The table gives work function, surface energy and density of states near the Fermi level for 6 films that contain lead, calculated with LDA in VASP.

```
crystal          crystal structure    film  work function (eV)  surface energy (J/m²)  DOS within 0.2 eV of the Fermi level (states/eV per atom)
RhPb(10-11)                 P6/mmm   4.3 Å                 4.5                  1.200                                                      0.700
Ti3Pb(0001)               P6_3/mmc   4.7 Å                 4.4                  1.574                                                      1.921
Si2Pb3C(100)                 I-4m2   6.2 Å                 4.3                  0.443                                                      0.420
AlCo2Pb2(10-10)              P-3m1   6.9 Å                 4.1                  1.670                                                      1.004
TlPb(11-20)                   R-3m  10.3 Å                 4.0                  0.480                                                      0.414
CoAuPb4(100)                  I422   6.9 Å                 3.9                  0.462                                                      0.615
```

The density of states near the Fermi level is highest for Ti3Pb(0001) and lowest for TlPb(11-20). Surface energy and density of states near the Fermi level tend to rise together in this table. The tendency fails for AlCo2Pb2(10-10) and Ti3Pb(0001): surface energy 1.670 J/m² against 1.574 J/m², density of states near the Fermi level 1.004 states/eV per atom against 1.921 states/eV per atom. The crystal with the higher surface energy, AlCo2Pb2(10-10), has the lower density of states near the Fermi level.